**Crystals of three elements: calculated Poisson's ratio, longitudinal speed of sound and elastic constant C11**

The Poisson's ratio, longitudinal speed of sound and elastic constant C11 shown below for 9 crystals of three elements were calculated with SevenNet-0+D3(BJ), with every run done in SevenNet.

```
crystal         structure  Poisson's ratio  longitudinal speed of sound (km/s)  C11 (GPa)
SnSiO4              F-43m             0.40                               7.245     119.95
CsSrI3   cubic perovskite             0.35                               2.296      32.96
InAsO4             P3_121             0.34                               2.666      28.67
ZrSi5N8             F-43m             0.37                               9.819     384.89
CsSnI3   cubic perovskite             0.30                               2.386      36.87
KTaO3    cubic perovskite             0.25                               7.075     418.48
CaWS4              I4_1/a             0.37                               3.563      62.21
TiSiO4               R-3m             0.39                               8.962     149.37
CsPbI3   cubic perovskite             0.36                               2.251      39.50
```

There is a general trend for the longitudinal speed of sound and the elastic constant C11 to rise together, although it does not hold for every crystal. Compare InAsO4 and CsPbI3. The longitudinal speed of sound of InAsO4 (2.666 km/s) is higher than that of CsPbI3 (2.251 km/s), but the elastic constant C11 of InAsO4 (28.67 GPa) is lower than that of CsPbI3 (39.50 GPa).